Computed mean nearest-neighbour distance and formation energy of crystals of space group Fm-3m that contain tungsten

We compute the mean nearest-neighbour distance and formation energy of 14 crystals of space group Fm-3m that contain tungsten with r2SCAN, using GPAW, and collect the results in the table. The mean atomic mass does not come from the calculations but follows from the formula.

| crystal | mean atomic mass (u) | mean nearest-neighbour distance (Å) | formation energy (eV/atom) |
|---|---|---|---|
| K3W | 75.28 | 3.679 | 2.03 |
| In3W | 132.07 | 3.005 | 0.92 |
| KW3 | 147.65 | 2.849 | 1.81 |
| Au3W | 193.69 | 2.813 | 0.61 |
| InW3 | 166.58 | 2.799 | 0.55 |
| AuW3 | 187.12 | 2.773 | 0.61 |
| Ba2MgWSe6 | 95.66 | 2.738 | -1.23 |
| Rh7W | 113.03 | 2.712 | -0.10 |
| Ba2ZnWS6 | 71.62 | 2.599 | -1.28 |
| Ba2WMoO6 | 65.04 | 2.165 | -2.64 |
| Ba2MgWO6 | 57.88 | 2.141 | -2.99 |
| Ba2ZnWO6 | 61.99 | 2.140 | -2.68 |
| Ba2CoWO6 | 61.34 | 2.138 | -2.56 |
| Ca2CoWO6 | 41.89 | 2.082 | -2.49 |

Crystals with a higher formation energy mostly have a larger mean nearest-neighbour distance as well. Ca2CoWO6 and Ba2MgWO6 run against this tendency: Ca2CoWO6 has the higher formation energy of the two (-2.49 eV/atom against -2.99 eV/atom), yet its mean nearest-neighbour distance, 2.082 Å, is smaller than that of Ba2MgWO6, 2.141 Å.